Crystals of space group P4/nmm that contain bromine: lattice parameter a and formation energy

Each of the 9 crystals of space group P4/nmm that contain bromine in the table was calculated with PET-MAD-S 1.6 in UPET 0.3.1, and the rows give the resulting lattice parameter a and formation energy.

```
crystal	a (Å)	formation energy (eV/atom)
BaBrF	4.52	-3.528
SrBrF	4.21	-3.474
CaBrF	3.88	-3.385
ThBrN	4.07	-2.314
PbBrF	4.20	-1.942
SrAgSeBr	4.70	-1.465
ZrBrCl	4.61	-1.063
Ag2BrCl	4.03	-0.588
Ag2IBr	4.26	-0.455
```

Of all crystals in the table, SrAgSeBr has the largest lattice parameter a, at 4.70 Å, and CaBrF the smallest, at 3.88 Å. Sorting by lattice parameter a does not put the formation energy values into any recognisable order. The lattice parameter a increases step by step in the series CaBrF 3.88 Å, SrBrF 4.21 Å, BaBrF 4.52 Å, in which one element descends through its group.